Volume per atom, density and Fermi velocity of crystals that contain lead

Listed below are 6 crystals that contain lead, each with its volume per atom, density and Fermi velocity, all calculated with vdW-DF-C09 as implemented in SIESTA.

\begin{tabular}{lrrr}
\hline
crystal & volume per atom (Å³) & density (g/cm³) & mean Fermi velocity (×10⁵ m/s) \\
\hline
SiPbSb2 (R3m) & 34.653 & 5.74 & 5.21 \\
AgPb (CsCl type) & 23.123 & 11.31 & 11.46 \\
PdPb2 (I4/mmm) & 23.899 & 12.06 & 8.00 \\
Si3Pb (P3m1) & 24.768 & 4.89 & 3.93 \\
SiPbAs2 (R3m) & 28.945 & 5.52 & 3.74 \\
InCuPb2 (P4/mmm) & 24.349 & 10.11 & 9.78 \\
\hline
\end{tabular}

Within this set, the highest Fermi velocity belongs to AgPb (11.46 ×10⁵ m/s), while the lowest Fermi velocity is found for SiPbAs2 (3.74 ×10⁵ m/s). A higher Fermi velocity is, for the most part, accompanied by a higher density. AgPb departs from this tendency. Its Fermi velocity is higher than that of PdPb2 (11.46 ×10⁵ m/s against 8.00 ×10⁵ m/s), yet its density is lower (11.31 g/cm³ against 12.06 g/cm³). A mean Fermi velocity of 4.29 ×10⁵ m/s is found for the 3 crystals that contain silicon, as against 9.75 ×10⁵ m/s for the rest of the table.